For 6 crystals of space group R-3m that contain selenium, the minimum direct gaps were calculated with PBE, using SIESTA 5.4.2, and are listed below. The geometries had been relaxed with PBEsol before the present calculations. Unlike the other columns, the mean atomic mass comes directly from the formula.

```
crystal,minimum direct gap (eV),mean atomic mass (u)
Pb5Te4Se,0.7,163
Pb5Se2S3,0.3,129
ScTlSe2,1.0,102
Pb2SeS,0.4,131
Mn2TeSe,0.5,79
Pb5SeS4,0.3,124
```

The mean minimum direct gap is 0.3 eV among the 3 crystals that contain sulfur and 0.7 eV among the others. In this set, the mean atomic mass does not follow the minimum direct gap in any clear way.